**Computed in-plane Young's modulus, mean nearest-neighbour distance, electron affinity and ionisation energy of selected sheets that contain selenium**

Below are the in-plane Young's modulus, mean nearest-neighbour distance, electron affinity and ionisation energy of 10 sheets that contain selenium. They were calculated, not measured. The method was r2SCAN, and the program was VASP 6.6.1.

```json
[
  {"crystal": "TiSeS", "in-plane Young's modulus (N/m)": 63.7, "mean nearest-neighbour distance (Å)": 2.46, "electron affinity (eV)": 5.8, "ionisation energy (eV)": 6.70},
  {"crystal": "Bi2Se3", "in-plane Young's modulus (N/m)": 65.7, "mean nearest-neighbour distance (Å)": 2.90, "electron affinity (eV)": 5.0, "ionisation energy (eV)": 6.23},
  {"crystal": "CdBi2Se4", "in-plane Young's modulus (N/m)": 86.8, "mean nearest-neighbour distance (Å)": 2.85, "electron affinity (eV)": 4.9, "ionisation energy (eV)": 6.04},
  {"crystal": "Mo2SeS3", "in-plane Young's modulus (N/m)": 126.0, "mean nearest-neighbour distance (Å)": 2.42, "electron affinity (eV)": 4.3, "ionisation energy (eV)": 5.95},
  {"crystal": "Ga4TeSeS2", "in-plane Young's modulus (N/m)": 76.2, "mean nearest-neighbour distance (Å)": 2.43, "electron affinity (eV)": 3.7, "ionisation energy (eV)": 5.92},
  {"crystal": "WMoSeS3", "in-plane Young's modulus (N/m)": 132.5, "mean nearest-neighbour distance (Å)": 2.42, "electron affinity (eV)": 4.1, "ionisation energy (eV)": 5.85},
  {"crystal": "W2SeS3", "in-plane Young's modulus (N/m)": 141.6, "mean nearest-neighbour distance (Å)": 2.43, "electron affinity (eV)": 3.9, "ionisation energy (eV)": 5.73},
  {"crystal": "ZrTeSe", "in-plane Young's modulus (N/m)": 61.3, "mean nearest-neighbour distance (Å)": 2.77, "electron affinity (eV)": 4.9, "ionisation energy (eV)": 5.06},
  {"crystal": "WTeSe", "in-plane Young's modulus (N/m)": 107.2, "mean nearest-neighbour distance (Å)": 2.61, "electron affinity (eV)": 3.6, "ionisation energy (eV)": 4.99},
  {"crystal": "Tl2Se", "in-plane Young's modulus (N/m)": 11.7, "mean nearest-neighbour distance (Å)": 3.02, "electron affinity (eV)": 2.9, "ionisation energy (eV)": 4.41}
]
```

Where the ionisation energy is higher, the electron affinity is mostly larger too. An exception appears with Ga4TeSeS2 and ZrTeSe. With 5.92 eV, Ga4TeSeS2 has the higher ionisation energy, while ZrTeSe has 5.06 eV. The electron affinity of Ga4TeSeS2, 3.7 eV, is smaller than the 4.9 eV of ZrTeSe. The ionisation energy ranges from 4.41 eV for Tl2Se to 6.70 eV for TiSeS. ZrTeSe and WTeSe are close in ionisation energy, with 5.06 eV and 4.99 eV. They are far apart in electron affinity, with 4.9 eV and 3.6 eV. The mean ionisation energy is 6.03 eV for the 5 crystals that contain sulfur. For the rest it is 5.35 eV.